For 15 crystals of three elements I ran r2SCAN calculations in VASP 6.6.1. The table gives the resulting mean nearest-neighbour distance and density. The mean atomic mass is not a calculated result. It follows from the formula.

| crystal | mean nearest-neighbour distance (Å) | density (g/cm³) | mean atomic mass (u) |
|---|---|---|---|
| Ca3GaO (Pm-3m) | 2.591 | 3.122 | 41.19 |
| GaIn3Te4 (Cmcm) | 2.853 | 5.847 | 115.57 |
| ZnPbS2 (P4/mmm) | 2.786 | 6.401 | 84.17 |
| NiPdSi2 (P4mm) | 2.354 | 7.156 | 55.32 |
| ZnCd7Se8 (P3m1) | 2.618 | 5.473 | 92.75 |
| Ni2Pd4Ge3 (Amm2) | 2.431 | 10.040 | 84.55 |
| Si5SnC2 (Cm) | 2.043 | 3.595 | 35.39 |
| Ge3PbTe4 (Pm) | 2.849 | 6.438 | 116.94 |
| Ag2AuBi (P-6m2) | 2.903 | 12.065 | 155.42 |
| KMnBi (P4/nmm) | 3.120 | 5.340 | 101.01 |
| MgSiP2 (P3m1) | 2.269 | 2.233 | 28.58 |
| HfCuSn (P-62m) | 2.701 | 10.837 | 120.25 |
| Co2SiGe (P2_1/c) | 2.278 | 7.488 | 54.65 |
| ZnCd3S4 (Cm) | 2.441 | 4.613 | 66.36 |
| CaZrO3 (Cmcm) | 2.156 | 4.530 | 35.86 |

A higher density tends to go with a higher mean atomic mass, though not in every case. One exception: Co2SiGe has a higher density than KMnBi, 7.488 g/cm³ against 5.340 g/cm³, but its mean atomic mass is lower, 54.65 u against 101.01 u. I note that KMnBi has the heavier atoms and still the lower density. The reason is the space per atom, 31.41 Å³ for KMnBi compared with 12.12 Å³ for Co2SiGe. Of all entries, Ag2AuBi has the highest density (12.065 g/cm³) and MgSiP2 the lowest (2.233 g/cm³).